Worked example with crystals of space group I-43m and their band gap and volume per atom

In this example we computed the band gap and volume per atom of 9 crystals of space group I-43m. Every calculation used PBE and was run in the unnamed plane-wave code.

| crystal | band gap (eV) | volume per atom (Å³) |
|---|---|---|
| Ge4P | 0.00 | 21.4 |
| Mg7O | 0.00 | 23.4 |
| Rb4O | 0.00 | 75.1 |
| LaPd3P | 0.00 | 18.9 |
| CdSe | 0.91 | 37.8 |
| BAs | 1.08 | 17.9 |
| CdS | 1.50 | 33.0 |
| ZnS | 2.32 | 25.6 |
| CaO | 2.55 | 22.7 |

We looked for a trend between the band gap and the volume per atom and did not find one in this table. The volumes we obtained with PBE were likely to be a little larger than measured ones, so the densities were likely a little too low.